Given: the net spin moment per atom and density of states near the Fermi level of 8 crystals that contain sulfur, as calculated with vdW-DF-C09 in SIESTA 5.4.2.

```json
[
  {"crystal": "Sr2IrS2O2", "structure": "Imm2", "net moment per atom (μB)": 0.00, "DOS within 0.2 eV of the Fermi level (states/eV per atom)": 0.437},
  {"crystal": "Re2TeS3", "structure": "P3m1", "net moment per atom (μB)": 0.00, "DOS within 0.2 eV of the Fermi level (states/eV per atom)": 0.812},
  {"crystal": "VCrS4", "structure": "P-6m2", "net moment per atom (μB)": 0.07, "DOS within 0.2 eV of the Fermi level (states/eV per atom)": 0.446},
  {"crystal": "FeSnS3", "structure": "R3m", "net moment per atom (μB)": 0.27, "DOS within 0.2 eV of the Fermi level (states/eV per atom)": 0.848},
  {"crystal": "MnSnS3", "structure": "R3m", "net moment per atom (μB)": 0.55, "DOS within 0.2 eV of the Fermi level (states/eV per atom)": 0.444},
  {"crystal": "Ca2Fe2S2OF2", "structure": "I4/mmm", "net moment per atom (μB)": 0.71, "DOS within 0.2 eV of the Fermi level (states/eV per atom)": 0.526},
  {"crystal": "Sr2Fe2S2OF2", "structure": "I4/mmm", "net moment per atom (μB)": 0.80, "DOS within 0.2 eV of the Fermi level (states/eV per atom)": 0.550},
  {"crystal": "Ba2Fe2S2OF2", "structure": "I4/mmm", "net moment per atom (μB)": 0.85, "DOS within 0.2 eV of the Fermi level (states/eV per atom)": 0.467}
]
```

Sorting by density of states near the Fermi level does not sort the crystals by net spin moment per atom in any clear way. Those that contain oxygen, 4 in all, average 0.495 states/eV per atom in density of states near the Fermi level. The remaining crystals average 0.637 states/eV per atom. Compare VCrS4 (density of states near the Fermi level 0.446 states/eV per atom, net spin moment per atom 0.07 μB) with MnSnS3 (density of states near the Fermi level 0.444 states/eV per atom, net spin moment per atom 0.55 μB): close in density of states near the Fermi level, clearly apart in net spin moment per atom.